Results for point defects in crystals that contain antimony: distance to the site's neighbours and density of states near the Fermi level

The table below gives the distance to the site's neighbours and density of states near the Fermi level of 8 point defects in crystals that contain antimony. All values were calculated with PBEsol in VASP.

| crystal | crystal structure | defect | mean distance to neighbours (Å) | DOS within 0.4 eV of the Fermi level (states/eV per atom) |
|---|---|---|---|---|
| Ti3Sb | Pm-3n | In-doped, cell of 32 atoms | 2.91 | 1.5 |
| NiSbS | P2_13 | 25% Pb | 2.63 | 0.5 |
| CaHgGeSb2 | P-6m2 | Sc-doped, cell of 30 atoms | 3.42 | 0.5 |
| InAlSb2 | Cm | Pb-doped, cell of 36 atoms | 3.35 | 0.4 |
| Au3Sn2Sb4 | P-3m1 | 25% Ga | 2.81 | 0.4 |
| Mn2NiPdSb2 | R3m | 12.5% V, +2% biaxial strain in the (0001) plane | 2.57 | 0.4 |
| Au5Sb | R32 | Bi-doped, cell of 24 atoms | 3.01 | 0.3 |
| Ca3Au3Sb2P | P-6 | 25% S | 2.92 | 0.2 |

Of the crystals in the table, Sc-doped CaHgGeSb2 has the largest distance to the site's neighbours (3.42 Å) and Mn2NiPdSb2 with 12.5% V the smallest (2.57 Å). For this set of crystals, the density of states near the Fermi level and the distance to the site's neighbours appear to vary independently of each other.